**Crystals of three elements: volume per atom, elastic constant C13 and elastic constant C44**

We calculated the volume per atom, elastic constant C13 and elastic constant C44 of 10 crystals of three elements with MACE-MPA-0+D3(BJ), using MACE, and the results are listed below.

| crystal | structure | volume per atom (Å³) | C13 (GPa) | C44 (GPa) |
|---|---|---|---|---|
| RbZnCl3 | P6_3/mmc | 25.568 | 8 | 2 |
| Hf2SO | P-6m2 | 13.918 | 104 | 7 |
| ZnPb3O4 | P4mm | 18.372 | 16 | 9 |
| ZnHgSe2 | R3m | 26.009 | 38 | 13 |
| ZnPb3O4 | I4mm | 18.653 | 25 | 15 |
| P2Te2Se | R-3m | 23.223 | 25 | 20 |
| AlGaS3 | R32 | 17.641 | 61 | 28 |
| ScTaO4 | I-4m2 | 13.300 | 121 | 38 |
| LuGaO3 | R3c | 11.333 | 98 | 67 |
| SnSiO4 | I4_1md | 10.133 | 162 | 108 |

ZnHgSe2 comes out on top in volume per atom, at 26.009 Å³, while SnSiO4 sits at the bottom with 10.133 Å³. On the whole, a higher elastic constant C13 goes with a smaller volume per atom in this table. Expect some exceptions. An example that breaks the pattern: ZnHgSe2 (elastic constant C13 38 GPa, volume per atom 26.009 Å³) and ZnPb3O4 (P4mm) (elastic constant C13 16 GPa, volume per atom 18.372 Å³). Although the elastic constant C13 of ZnHgSe2 is higher, its volume per atom is larger. Crystals that contain oxygen (6 of them) have a mean volume per atom of 14.285 Å³, whereas the other crystals average 23.110 Å³.